The table below lists the density and volume per atom of 11 crystals of space group P4mm, calculated with PET-OMAD-S in UPET 0.3.1. The mean atomic mass is not a calculated result. It follows directly from the formula.

| crystal | density (g/cm³) | volume per atom (Å³) | mean atomic mass (u) |
|---|---|---|---|
| TaNbW2CN3 | 13.882 | 10.400 | 86.9 |
| Al2NiCuRu2 | 8.405 | 12.458 | 63.1 |
| Nb2Cr2CN | 7.845 | 11.141 | 52.6 |
| Ti2CuRu | 7.695 | 14.045 | 65.1 |
| Li2PbAsP | 5.174 | 20.989 | 65.4 |
| Al10Co2Cu2Ir | 5.035 | 15.543 | 47.1 |
| RbNbO3 | 4.686 | 16.042 | 45.3 |
| KNbO3 | 4.658 | 12.834 | 36.0 |
| NaNbO3 | 4.380 | 12.426 | 32.8 |
| Ca2LaPC | 3.552 | 24.503 | 52.4 |
| K2Ca2SbAs | 2.796 | 35.142 | 59.2 |

Of all entries, K2Ca2SbAs has the largest volume per atom at 35.142 Å³, while TaNbW2CN3 has the smallest at 10.400 Å³. Volume per atom and density tend to move in opposite directions here, with some exceptions. Against the tendency, Li2PbAsP shows a larger volume per atom than NaNbO3 (20.989 Å³ vs. 12.426 Å³), while its density is higher (5.174 g/cm³ vs. 4.380 g/cm³). Although Li2PbAsP takes up more volume per atom than NaNbO3, its mean atomic mass of 65.4 u, against 32.8 u, is what makes it the denser of the two. Another departure from the trend involves Al10Co2Cu2Ir and KNbO3. Although the volume per atom of Al10Co2Cu2Ir is larger (15.543 Å³ versus 12.834 Å³), its density of 5.035 g/cm³ is higher than the value of 4.658 g/cm³ for KNbO3. Why is Al10Co2Cu2Ir denser than KNbO3 when its volume per atom is larger? Its atoms weigh more on average, 47.1 u against 36.0 u, and that accounts for it. Splitting the table, the 5 crystals that contain niobium average 12.569 Å³ in volume per atom, while the remaining ones average 20.447 Å³. Not all of these crystals are known to be makeable. Calculations of this kind do not settle the question, and some exist only on paper.